A look at volumes per atom in crystals of space group C2/m

Calculations with PBE, run in Quantum ESPRESSO 7.5, supplied the volumes per atom of the 15 crystals of space group C2/m collected in the table below. The mean atomic mass does not come from the calculations at all but simply from the composition in the formula.

| crystal | mean atomic mass (u) | volume per atom (Å³) |
|---|---|---|
| CrCoB8 | 19.7 | 7.44 |
| ZrTiH4 | 23.9 | 8.25 |
| HfTi3N4 | 47.3 | 10.19 |
| Zn2P2O7 | 27.7 | 11.22 |
| Mo6C5 | 57.8 | 11.37 |
| YAl3O6 | 26.6 | 11.71 |
| ZrHfCo4Si4 | 61.8 | 13.43 |
| Ga2Ni3Sb2 | 79.9 | 17.30 |
| MgAl10In | 34.1 | 17.81 |
| V2PtP2Br2 | 74.1 | 19.02 |
| SnO | 67.4 | 19.52 |
| Au2P3 | 97.4 | 19.54 |
| Cr3Se4 | 67.4 | 20.01 |
| In2AuSn2 | 132.8 | 25.69 |
| GePbI4 | 131.2 | 39.26 |

- The volume per atom spans a range from 7.44 Å³ for CrCoB8 up to 39.26 Å³ for GePbI4.
- As a rule, crystals with a higher mean atomic mass here also have a larger volume per atom, though the pattern is not without exceptions.
- The trend does not always hold. HfTi3N4 has a higher mean atomic mass than YAl3O6 (47.3 u against 26.6 u), yet its volume per atom is smaller: 10.19 Å³ compared with 11.71 Å³.
- With a mean atomic mass of 132.8 u for In2AuSn2 and 131.2 u for GePbI4, the two crystals are nearly matched, but their volume per atom is not, at 25.69 Å³ and 39.26 Å³.

Because PBE usually overestimates volumes slightly, the densities it gives are slightly lower than measured.